The table below lists the mean nearest-neighbour distance and maximum zone-centre phonon frequency without LO shift of 12 crystals of the CsCl type, calculated with PBE+D3(BJ) in VASP.

\begin{tabular}{lrr}
\hline
crystal & mean nearest-neighbour distance (Å) & max. phonon at Γ, no LO shift (cm⁻¹) \\
\hline
CsI & 3.95 & 58.1 \\
CsBr & 3.73 & 67.2 \\
CsAu & 3.68 & 58.5 \\
SrLi & 3.60 & 240.8 \\
CsCl & 3.58 & 90.0 \\
RbAu & 3.52 & 74.9 \\
KBr & 3.42 & 95.2 \\
CsH & 3.28 & 338.9 \\
CsF & 3.17 & 78.4 \\
LuAu & 3.02 & 93.7 \\
CdAg & 2.88 & 141.0 \\
LiAg & 2.67 & 353.9 \\
\hline
\end{tabular}

In general, the mean nearest-neighbour distance tends to be smaller where the maximum zone-centre phonon frequency without LO shift is higher, though not in every case. For SrLi (maximum zone-centre phonon frequency without LO shift 240.8 cm⁻¹, mean nearest-neighbour distance 3.60 Å) and CsF (maximum zone-centre phonon frequency without LO shift 78.4 cm⁻¹, mean nearest-neighbour distance 3.17 Å), the tendency fails: the higher maximum zone-centre phonon frequency without LO shift belongs to SrLi, yet its mean nearest-neighbour distance is larger. At 3.95 Å, the mean nearest-neighbour distance of CsI is the largest listed here. The smallest value, 2.67 Å, is that of LiAg.